For 8 crystals of space group I4_1/a that contain sulfur, the density and lattice parameter a were calculated with PET-OMAD-S, using UPET 0.3.1, and are collected in the table below. Note on the mass column: these values follow from the formulas and are not calculated results.

<table>
<tr><th>crystal</th><th>density (g/cm³)</th><th>mean atomic mass (u)</th><th>a (Å)</th></tr>
<tr><td>BaMoS4</td><td>3.7</td><td>60</td><td>6.30</td></tr>
<tr><td>LaNbS4</td><td>4.1</td><td>60</td><td>6.29</td></tr>
<tr><td>SrWS4</td><td>4.4</td><td>67</td><td>6.25</td></tr>
<tr><td>SrMoS4</td><td>3.5</td><td>52</td><td>6.19</td></tr>
<tr><td>WPbS4</td><td>5.9</td><td>87</td><td>6.18</td></tr>
<tr><td>ZrHfS4</td><td>5.4</td><td>66</td><td>6.17</td></tr>
<tr><td>LuNbS4</td><td>5.2</td><td>66</td><td>6.11</td></tr>
<tr><td>CaMoS4</td><td>3.2</td><td>44</td><td>6.08</td></tr>
</table>

The lattice parameter a ranges from 6.08 Å for CaMoS4 to 6.30 Å for BaMoS4. Sorting the crystals by density leaves the lattice parameter a without any clear order, so the two appear unrelated in this set. Going down the group in the series CaMoS4 6.08 Å, SrMoS4 6.19 Å, BaMoS4 6.30 Å, the lattice parameter a rises without interruption.